## Calculated values for crystals of the NiAs type: lattice parameter c and mean nearest-neighbour distance

Each of the 10 crystals of the NiAs type in the table has been treated with MACE-MPA-0 in MACE, and the lattice parameter c and mean nearest-neighbour distance given there are the results of these calculations.

| crystal | c (Å) | mean nearest-neighbour distance (Å) |
|---|---|---|
| PtPb | 5.58 | 2.835 |
| NiAs | 4.96 | 2.465 |
| SmGd | 11.61 | 3.580 |
| LaI | 9.74 | 3.348 |
| CoRu | 8.32 | 2.577 |
| AlAs | 6.16 | 2.647 |
| ThSi | 7.68 | 3.045 |
| CoS | 5.03 | 2.314 |
| CaSi | 8.99 | 3.053 |
| BaO | 6.69 | 2.789 |

Where the lattice parameter c is larger, the mean nearest-neighbour distance is usually larger too. A comparison of CoRu with PtPb runs the other way. With 8.32 Å against 5.58 Å, the lattice parameter c of CoRu is larger, while its mean nearest-neighbour distance, 2.577 Å against 2.835 Å, is smaller.